The table lists 10 crystals of three elements. For each one it gives the transverse speed of sound and formation energy. All values were calculated with SevenNet-0 in SevenNet.

| crystal | structure | transverse speed of sound (km/s) | formation energy (eV/atom) |
|---|---|---|---|
| TaAg2Pt2 | Cm | 1.692 | -0.24 |
| RbSrAu10 | P6/mmm | 1.148 | -0.32 |
| ThNi2H2 | P6/mmm | 1.725 | -0.42 |
| ZrVSi4 | P2/c | 2.989 | -0.48 |
| Mg3AsP | Cmme | 3.444 | -0.52 |
| VCrB2 | Cm | 4.151 | -0.75 |
| ZrTaCl6 | Fm-3m | 2.435 | -1.17 |
| Zr5C2N3 | C2/m | 4.183 | -1.42 |
| NbSbO5 | Cmc2_1 | 2.308 | -1.86 |
| Ca4OF6 | P4_2/nmc | 3.490 | -3.72 |

The transverse speed of sound spans from 1.148 km/s for RbSrAu10 to 4.183 km/s for Zr5C2N3. As a rule, a higher transverse speed of sound comes with a lower formation energy. There may be exceptions. The trend is not strict. For Mg3AsP the transverse speed of sound is 3.444 km/s, for NbSbO5 it is 2.308 km/s. So Mg3AsP has the higher transverse speed of sound. But the formation energy of Mg3AsP (-0.52 eV/atom) is higher than that of NbSbO5 (-1.86 eV/atom). The transverse speed of sound of Mg3AsP is 3.444 km/s. That of Ca4OF6 is 3.490 km/s, almost the same. Still, their formation energy values differ clearly: -0.52 eV/atom and -3.72 eV/atom.